Each row below is one of 7 sheets that contain selenium, with its electron affinity, interlayer binding energy, ionisation energy and mean nearest-neighbour distance as calculated by GPAW 26.7.0 using r2SCAN+D3(BJ).

\begin{tabular}{lrrrrr}
\hline
crystal & form & electron affinity (eV) & binding energy of the two layers (J/m²) & ionisation energy (eV) & mean nearest-neighbour distance (Å) \\
\hline
Bi2TeSe2 & parallel, Se over Te & 4.7 & 0.31 & 5.798 & 2.9386 \\
HfTeSe & turned 180°, Se over Hf & 4.8 & 0.31 & 4.937 & 2.7394 \\
GeSe2 & parallel, Se over a deeper Se & 5.8 & 0.31 & 5.856 & 2.5505 \\
HfSeS & turned 180°, Se over Hf & 5.0 & 0.29 & 6.100 & 2.5848 \\
SnSe2 & parallel, Se over a deeper Se & 5.3 & 0.28 & 6.301 & 2.7096 \\
GaSe & turned 180°, Se over a hollow & 3.7 & 0.25 & 5.716 & 2.4458 \\
Al2SeS & parallel, Se over S & 4.0 & 0.16 & 6.078 & 2.3774 \\
\hline
\end{tabular}

As a rule of thumb for this set, the larger the mean nearest-neighbour distance, the higher the interlayer binding energy, with some exceptions. The trend does not hold for SnSe2 and GeSe2. SnSe2 has a larger mean nearest-neighbour distance than GeSe2 (2.7096 Å and 2.5505 Å). Its interlayer binding energy of 0.28 J/m² is still lower than the 0.31 J/m² of GeSe2.